Results for point defects in crystals that contain selenium: maximum gap near the Fermi level, distance to the site's neighbours and substitution energy

We calculated the maximum gap near the Fermi level, distance to the site's neighbours and substitution energy of 6 point defects in crystals that contain selenium with rVV10, using the unnamed plane-wave code. The results are collected in the table.

| crystal | crystal structure | defect | max. gap near the Fermi level (eV) | mean distance to neighbours (Å) | substitution energy (eV) |
|---|---|---|---|---|---|
| Al3Ga5Se4S4 | P3m1 | Sb-doped, cell of 48 atoms | 0.231 | 2.619 | 2.8 |
| MoSe2 | P6_3/mmc | Cu-doped, cell of 24 atoms | 0.267 | 2.577 | 3.9 |
| BiSbTeSe2 | R3m | I-doped, cell of 35 atoms | 0.292 | 3.398 | -0.4 |
| Zr2Hf3SeS9 | Cm | As-doped, cell of 30 atoms | 0.312 | 2.696 | 2.7 |
| Ge2SeS | Pmn2_1 | N-doped, cell of 32 atoms | 0.965 | 1.963 | 2.3 |
| GeSe | Pnma | O-doped, cell of 32 atoms | 0.965 | 2.042 | -1.4 |

If one sorts the crystals by substitution energy, the maximum gap near the Fermi level mostly moves the other way: a higher substitution energy tends to come with a smaller maximum gap near the Fermi level. Compare Cu-doped MoSe2 with Sb-doped Al3Ga5Se4S4. The substitution energy of Cu-doped MoSe2 is higher (3.9 eV against 2.8 eV), while its maximum gap near the Fermi level is larger (0.267 eV against 0.231 eV), contrary to the tendency. The defects are neutral, and their energies are for atoms exchanged with the pure elements.